**The Fermi velocity and formation energy of crystals that contain zinc**

We report the calculated Fermi velocity and formation energy of 7 crystals that contain zinc. All values come from PBE runs in VASP 6.6.1.

| crystal | structure | mean Fermi velocity (×10⁵ m/s) | formation energy (eV/atom) |
|---|---|---|---|
| TaZnSb2 | R3m | 2.11 | 0.52 |
| ZnAl | CsCl type | 16.93 | 0.13 |
| Zn2PbBi | Pm | 9.40 | 0.10 |
| MnZn2Cu | P4/mmm | 5.25 | -0.02 |
| Zn2NiPd | P4/mmm | 5.74 | -0.38 |
| ZnCuS2 | P-4m2 | 3.23 | -0.44 |
| LiZnPt2 | P4/mmm | 8.03 | -0.55 |

The highest formation energy belongs to TaZnSb2 (0.52 eV/atom), the lowest to LiZnPt2 (-0.55 eV/atom). The formation energy varies without a discernible dependence on the Fermi velocity.